### Table: density, maximum zone-centre phonon frequency without LO shift and minimum optical phonon frequency of crystals of two elements

Below: density, maximum zone-centre phonon frequency without LO shift and minimum optical phonon frequency for 21 crystals of two elements, as calculated with MACE-MPA-0 in MACE 0.3.16. The mean atomic mass was added from the formula and did not come from the calculations.

```
crystal,structure,mean atomic mass (u),density (g/cm³),"max. phonon at Γ, no LO shift (cm⁻¹)",min. optical phonon at Γ (cm⁻¹)
GeO2,P4_2/mnm,34.88,6.0,775.3,159.69
HfO2,rutile,70.16,9.1,748.8,96.45
Ru3O8,Cmmm,39.20,5.8,740.3,77.29
Ta3C2,P6_3/mmc,113.37,14.2,606.4,-64.63
Al2S3,R-3c,30.03,2.8,372.9,160.07
Al3Co,P-3m1,34.97,4.1,279.9,99.96
Ni5Pd3,I4/mmm,76.59,10.0,266.5,71.51
NiRh2,P-3m1,88.17,11.0,248.3,102.34
TaMo7,C2/m,106.57,11.1,243.8,146.34
Mg2Ag5,C2/m,83.99,7.7,219.6,66.91
Co3Pd,Pmmm,70.80,9.6,218.1,120.64
Na2Pt,P6_3/mmc,80.35,6.2,216.3,-35.92
Ni2Ir7,P-31m,162.55,19.5,196.0,86.96
VIr3,Cu3Au type,156.90,18.4,184.1,112.06
Hf2Zn,I4/mmm,140.79,11.9,141.2,104.34
MoPb2,I4/mmm,170.12,12.6,137.1,87.11
HfTa2,cubic Laves,180.13,15.0,128.9,61.76
BaAu5,P6/mmm,187.03,13.0,125.8,21.62
InSn3,I-42d,117.74,6.9,124.7,16.34
K3Sb,Fm-3m,59.76,2.6,124.7,65.24
ZrTa,R-3m,136.09,11.1,79.4,-37.81
```

The table showed a tendency for the density to be higher in crystals whose mean atomic mass was higher. InSn3 and Ni5Pd3 were one exception. Although InSn3 had the higher mean atomic mass (117.74 u, against 76.59 u for Ni5Pd3), its density of 6.9 g/cm³ was lower than the 10.0 g/cm³ of Ni5Pd3. Although the atoms of InSn3 were heavier on average, it was the less dense of the two. Its volume per atom was 28.25 Å³, compared with 12.72 Å³ for Ni5Pd3, and density is mean atomic mass divided by volume per atom. That explained it fully. At the top of the range for density stood Ni2Ir7 with 19.5 g/cm³, and at the bottom stood K3Sb with 2.6 g/cm³. Imaginary phonon frequencies were entered in the table as negative numbers. Any such entry showed that the structure was not stable in this form.